For 13 crystals that contain zinc, the band gap and formation energy were calculated with HSE06, using the unnamed code, and are summarised in the table.

| crystal | structure | band gap (eV) | formation energy (eV/atom) |
|---|---|---|---|
| Mg2ZnCdO4 | P3m1 | 2.3 | -1.963 |
| Zn2CdO3 | Cmc2_1 | 1.9 | -1.369 |
| ZnCd2O3 | Cmc2_1 | 1.4 | -1.197 |
| ZnCd5O6 | P31m | 1.2 | -1.106 |
| Zn3HgS4 | P3m1 | 1.9 | -0.767 |
| ZnBeTeSe | Ima2 | 2.4 | -0.669 |
| ZnSiP2 | I-42d | 2.0 | -0.390 |
| ZnSnP2 | I-42d | 1.7 | -0.264 |
| Zn2Sn2SbP3 | C2 | 1.1 | -0.195 |
| ZnSnSbP | Cc | 0.9 | -0.167 |
| Zn2Sn2Sb3P | C2 | 0.6 | -0.137 |
| ZnSnSb2 | I-42d | 0.5 | -0.125 |
| Zn2Ge3 | C2/m | 0.0 | 0.284 |

Crystals with a higher formation energy tend to have a smaller band gap, though not without exceptions. One departure from this is found for ZnSiP2 compared with ZnCd2O3. The formation energy is higher for ZnSiP2 (-0.390 eV/atom against -1.197 eV/atom), but the band gap is larger (2.0 eV against 1.4 eV). A mean formation energy of -1.409 eV/atom is obtained for the 4 crystals that contain cadmium, compared with -0.270 eV/atom for the rest.

It should be kept in mind that some of these crystals are known only from calculations. Whether all of them can be made is not shown here.